### Results for crystals of space group P4/mmm that contain chlorine: band gaps

For 9 crystals of space group P4/mmm that contain chlorine, the band gaps were calculated with HSE06@PBE using GPAW, and the results are collected in the table below. Structural relaxation was carried out separately, using PBEsol, before the properties were calculated. The calculations do not produce the mean atomic mass, which is determined by the formula of each crystal.

| crystal | mean atomic mass (u) | band gap (eV) |
|---|---|---|
| CsRbPb2Cl6 | 84.55 | 2.5 |
| LaBi2ClO4 | 82.04 | 2.2 |
| CsKPb2Cl6 | 79.91 | 2.5 |
| CsNaPb2Cl6 | 78.30 | 2.5 |
| NaTlCl2 | 74.57 | 3.6 |
| CsAgClF | 73.81 | 2.8 |
| K2BrCl | 48.39 | 6.0 |
| Y3ClO4 | 45.77 | 3.1 |
| Li2BrCl | 32.31 | 6.9 |

At 6.9 eV, the band gap of Li2BrCl is the largest in the set. At the other end, LaBi2ClO4 has a band gap of 2.2 eV. There is a broad tendency for a larger band gap to go with a lower mean atomic mass. The tendency does not hold for CsRbPb2Cl6 and LaBi2ClO4. The band gap is 2.5 eV for CsRbPb2Cl6 and 2.2 eV for LaBi2ClO4, while the mean atomic mass is 84.55 u and 82.04 u respectively, so the mean atomic mass of CsRbPb2Cl6 is higher. For the 4 entries that contain caesium, the mean band gap comes to 2.6 eV. For all other entries it is 4.4 eV.